The table lists the mean nearest-neighbour distance and electron–phonon coupling constant of 12 crystals that contain titanium, calculated with PBEsol in the unnamed code.

| crystal | structure | mean nearest-neighbour distance (Å) | electron–phonon coupling λ |
|---|---|---|---|
| TiWSi2Ge2 | P4mm | 2.66 | 0.32 |
| TiCuRuW | P4mm | 2.58 | 0.22 |
| Ti3Pt | Pm-3n | 2.56 | 0.69 |
| TiGe | Cmcm | 2.54 | 0.20 |
| TiMoSi2Ge2 | F222 | 2.54 | 0.51 |
| TiCu4Ir | F-43m | 2.49 | 0.37 |
| TiNbAlC | P-6m2 | 2.30 | 0.22 |
| ZrTi2C3 | P-3m1 | 2.20 | 0.20 |
| ScTiN2 | R-3m | 2.14 | 0.42 |
| Ti4C3O | Cmmm | 2.12 | 0.37 |
| Ti2CN | Pmmn | 2.11 | 0.38 |
| TiNbN | P3m1 | 2.10 | 0.22 |

Across these crystals, the mean nearest-neighbour distance does not follow the electron–phonon coupling constant in any clear way.